## The band gap and effective hole mass of crystals that contain zirconium

For 9 crystals that contain zirconium we have calculated the band gap and effective hole mass with mBJ, using VASP 6.6.1, and the results are collected in the following table. The geometries entering these calculations come from a prior relaxation with r2SCAN. The column for the mean atomic mass requires no calculation, as it is given by the formula of each crystal.

| crystal | mean atomic mass (u) | band gap (eV) | hole mass (mₑ) |
|---|---|---|---|
| ZrHfSn2S8 (C2/m) | 63.63 | 1.2 | 0.9 |
| ZrSiC2 (R3m) | 35.83 | 1.5 | 0.8 |
| ZrGeO4 (Cmmm) | 37.98 | 2.9 | 2.0 |
| CaZrTiPbO6 (I-4) | 48.24 | 3.1 | 1.2 |
| ZrSnPb2O6 (Pmm2) | 72.03 | 3.7 | 1.1 |
| BaSr2Zr3O9 (P-3m1) | 48.68 | 4.2 | 1.5 |
| BaZrAl2O6 (P2_1/c) | 37.85 | 5.1 | 1.8 |
| ZrAl2O5 (Cmcm) | 28.15 | 5.8 | 1.5 |
| ZrGe2O6 (C222) | 36.94 | 6.5 | 4.8 |

The effective hole mass ranges from 0.8 mₑ for ZrSiC2 up to 4.8 mₑ for ZrGe2O6. The table suggests that the band gap generally follows the effective hole mass: crystals whose effective hole mass is larger mostly have a band gap that is larger too. ZrGeO4 is one case that doesn't fit. Its effective hole mass of 2.0 mₑ is larger than the 1.5 mₑ of BaSr2Zr3O9. Its band gap of 2.9 eV is smaller than the 4.2 eV of BaSr2Zr3O9.